For 9 crystals of four elements, density and formation energy were calculated with PBEsol in GPAW 26.7.0 and are tabulated below.

| crystal | density (g/cm³) | formation energy (eV/atom) |
|---|---|---|
| Cs2Mg2I3Br3 (P-6m2) | 4.2 | −1.65 |
| ScAlTe2H2 (Pmm2) | 5.4 | −0.41 |
| BaHg2Si2Se7 (Pc) | 5.5 | −0.58 |
| YInGeSe4 (I-4m2) | 5.7 | −0.81 |
| ZrSi3Ge5Pb (P1) | 5.9 | 0.12 |
| AlCuMo2Se8 (P2) | 6.4 | −0.31 |
| Pb4TeSe2S (P3m1) | 6.6 | −0.33 |
| CuAgAu2Sn4 (P2/m) | 10.1 | −0.14 |
| Ag2Au3Pd4Sn3 (P-3m1) | 12.8 | −0.28 |

Broadly, a crystal with a higher formation energy also has a higher density. An exception: ScAlTe2H2 has the higher formation energy (−0.41 eV/atom against −0.81 eV/atom for YInGeSe4) but a lower density (5.4 g/cm³ against 5.7 g/cm³).

In a further exception, the formation energy of ZrSi3Ge5Pb is higher than that of Pb4TeSe2S, 0.12 eV/atom against −0.33 eV/atom, while its density is lower, 5.9 g/cm³ against 6.6 g/cm³. Values of density run from 4.2 g/cm³ (Cs2Mg2I3Br3) up to 12.8 g/cm³ (Ag2Au3Pd4Sn3).